**Crystals of the WC type, with calculated formation energy and lattice parameter c**

VASP was used to calculate the formation energy and lattice parameter c of 10 crystals of the WC type with LDA, and the results were entered in the table. The mean atomic mass listed for each crystal followed from its formula and was not computed.

| crystal | mean atomic mass (u) | formation energy (eV/atom) | c (Å) |
|---|---|---|---|
| SiC | 20 | 1.0072 | 2.547 |
| TaCo | 120 | 0.1546 | 4.066 |
| NiPt | 127 | 0.0144 | 4.154 |
| CdNi | 86 | 0.1769 | 4.191 |
| CuIr | 128 | 0.1480 | 4.236 |
| AuPd | 152 | -0.0299 | 4.613 |
| AuPt | 196 | 0.0497 | 4.760 |
| YSc | 67 | 0.0457 | 5.220 |
| LuY | 132 | 0.0118 | 5.372 |
| DyY | 126 | 0.0011 | 5.501 |

Of the crystals listed, DyY had the largest lattice parameter c, 5.501 Å, and SiC had the smallest lattice parameter c, 2.547 Å. Crystals with a larger lattice parameter c tended to have a lower formation energy. Not every crystal followed this tendency. CuIr, with a lattice parameter c of 4.236 Å, had a larger lattice parameter c than NiPt (4.154 Å), yet its formation energy of 0.1480 eV/atom was higher than the 0.0144 eV/atom of NiPt. Divided into the 3 crystals that contain yttrium and the remaining ones, the table gave mean values of lattice parameter c of 5.364 Å and 4.081 Å.